Calculated effective electron mass, density and mean nearest-neighbour distance of crystals that contain boron

This table covers 6 crystals that contain boron. Its columns give the effective electron mass, density and mean nearest-neighbour distance, computed with revPBE using GPAW.

| crystal | electron mass (mₑ) | density (g/cm³) | mean nearest-neighbour distance (Å) |
|---|---|---|---|
| GaBP2 (P3m1) | 0.32 | 3.6 | 2.107 |
| AlGa2B3P3N3 (P31m) | 0.26 | 3.8 | 1.792 |
| Al2GaB3P3N3 (P31m) | 0.28 | 3.4 | 1.789 |
| InBN2 (P3m1) | 0.16 | 5.9 | 1.720 |
| B2PN (P3m1) | 0.43 | 3.1 | 1.707 |
| ScBO3 (R-3c) | 1.64 | 3.3 | 1.546 |

ScBO3 has the largest effective electron mass here, 1.64 mₑ. InBN2 has the smallest, 0.16 mₑ. Now compare the effective electron mass with the density. Crystals whose effective electron mass is larger mostly have a lower density. This is a tendency, not a strict rule. Not every pair follows this. For GaBP2, the effective electron mass is 0.32 mₑ, above the 0.28 mₑ of Al2GaB3P3N3. But the density of GaBP2 is 3.6 g/cm³, which is higher than the 3.4 g/cm³ of Al2GaB3P3N3.